# Band gaps of crystals of space group P-43m

I run PBE calculations in VASP 6.6.1 for 11 crystals of space group P-43m, and the table shows the resulting band gaps. The mean atomic mass is not a calculated result. It follows from the formula alone.

\begin{tabular}{lrr}
\hline
crystal & band gap (eV) & mean atomic mass (u) \\
\hline
Zn4SeO3 & 0.00 & 48.6 \\
Mg3ZnS4 & 2.88 & 33.3 \\
Si7C & 0.00 & 26.1 \\
TaVTl6S8 & 2.01 & 107.2 \\
Mg3CdSe4 & 1.94 & 62.7 \\
Cd3HgSe4 & 0.09 & 106.7 \\
GaMo & 0.00 & 82.8 \\
Cr3BiO4 & 0.00 & 53.6 \\
ScH5 & 1.15 & 8.3 \\
Zn4SeS3 & 1.73 & 54.6 \\
Ga4Bi3P & 0.00 & 117.1 \\
\hline
\end{tabular}

The crystals that contain sulfur (3 of them) have a mean band gap of 2.21 eV, the others one of 0.40 eV. The band gap tells you little about the mean atomic mass here. The two show no clear link in this table.